## Calculated elastic constant C33 and phonon-limited resistivity at 300 K for crystals that contain molybdenum

We calculated the elastic constant C33 and phonon-limited resistivity at 300 K of 8 crystals that contain molybdenum with PBEsol, using the unnamed code. The results are collected in the table.

| crystal | structure | C33 (GPa) | resistivity from phonons at 300 K (μΩ cm) |
|---|---|---|---|
| VMo3N4 | P-6m2 | 820.93 | 27.10 |
| Nb2Mo3 | I4/mmm | 416.61 | 4.95 |
| TiTaMo2 | P4mm | 284.05 | 15.08 |
| CoCuRhMo | I-4m2 | 343.93 | 26.73 |
| NbMo5 | P4/mmm | 468.40 | 5.23 |
| WMoSi2Ge2 | P4mm | 445.04 | 18.35 |
| NbMoSi | P-62m | 341.88 | 65.15 |
| TaMoN2 | P-6 | 658.27 | 63.63 |

The phonon-limited resistivity at 300 K did not follow the elastic constant C33 in any clear way here. VMo3N4 came out with the highest elastic constant C33, 820.93 GPa, while TiTaMo2 had the lowest elastic constant C33, 284.05 GPa.